Comparison of elastic constant C44, formation energy, lattice parameter a and transverse speed of sound across crystals with the half-Heusler structure that contain silicon

The values of elastic constant C44, formation energy, lattice parameter a and transverse speed of sound shown here for 11 crystals with the half-Heusler structure that contain silicon come from PET-OMat-S calculations carried out in UPET.

```
crystal  C44 (GPa)  formation energy (eV/atom)   a (Å)  transverse speed of sound (km/s)
HfNiSi       90.29                       -0.81  5.7688                             3.205
CoNiSi       23.55                       -0.05  5.3592                             1.762
RuMoSi       96.98                       -0.22  5.8053                             3.200
NiMoSi       20.06                        0.03  5.5861                             1.710
TaIrSi       86.95                       -0.71  5.9520                             2.433
CoMoSi       64.82                       -0.20  5.5459                             3.050
PdPtSi       43.30                       -0.69  5.7307                             1.741
CoPdSi       39.33                       -0.41  5.5048                             2.713
CoPtSi       44.92                       -0.54  5.5121                             2.414
HfPtSi       83.73                       -1.02  6.0926                             2.510
HfCoSi       52.10                       -0.58  5.7820                             2.491
```

Broadly speaking, crystals whose elastic constant C44 is higher mostly have a higher transverse speed of sound too. One exception is TaIrSi against CoPdSi: TaIrSi has the higher elastic constant C44 (86.95 GPa against 39.33 GPa), yet its transverse speed of sound is lower, at 2.433 km/s compared with 2.713 km/s. The series CoNiSi 1.762 km/s, CoPdSi 2.713 km/s, CoPtSi 2.414 km/s changes a single element down a group, but the transverse speed of sound does not move in one direction along it.